**Zinc-doped crystals, calculated substitution energy and change in volume per atom**

This page collects calculated substitution energy and change in volume per atom for 16 zinc-doped crystals. The calculations used PET-OMat-S+D3(BJ) in UPET.

```
crystal,crystal structure,defect,substitution energy (eV),change in volume (%)
InSe,R3m,"Zn-doped, cell of 28 atoms",2.738,-3.10
Ga3InAs4,Amm2,"Zn-doped, cell of 32 atoms",0.034,-1.88
TaInO4,P2/c,"Zn-doped, cell of 24 atoms",2.428,-1.61
Ag3Br2Cl,P-3m1,"Zn-doped, cell of 24 atoms",0.070,-1.18
In2O3,R-3c,"Zn-doped, cell of 30 atoms",2.153,-1.05
AlBP2,P-4m2,"Zn-doped, cell of 32 atoms",0.605,-0.69
GaInSe2,R3m,"Zn-doped, cell of 28 atoms",0.343,-0.64
Na3Sb,P6_3/mmc,"Zn-doped, cell of 24 atoms",1.174,-0.50
AlGa2InAs4,R3m,"Zn-doped, cell of 48 atoms",0.563,-0.18
AuBr,P4_2/ncm,"Zn-doped, −1.6% biaxial strain in the (001) plane, cell of 32 atoms",-0.498,-0.03
Mn4Al11,P-1,"Zn-doped, cell of 30 atoms",0.549,0.17
MgGa2GeN4,I-4,"Zn-doped, cell of 40 atoms",1.907,0.51
KGaF4,I-4m2,"Zn-doped, cell of 30 atoms",3.807,1.23
BSb,zinc blende,"Zn-doped, cell of 54 atoms",0.838,1.88
LiAlO2,P4_12_12,"Zn-doped, cell of 32 atoms",3.789,2.51
InBP2,P-4m2,"Zn-doped, cell of 32 atoms",-1.417,3.17
```

Zn-doped KGaF4 has the highest substitution energy here (3.807 eV). Zn-doped InBP2 has the lowest (−1.417 eV). In these crystals, substitution energy and change in volume per atom do not appear to be related in any clear way. Among the entries, 3 contain oxygen. Their substitution energy averages 2.790 eV, while the other crystals average 0.824 eV. We treat the defects as neutral. Defect energies refer to exchange of atoms with the pure elements.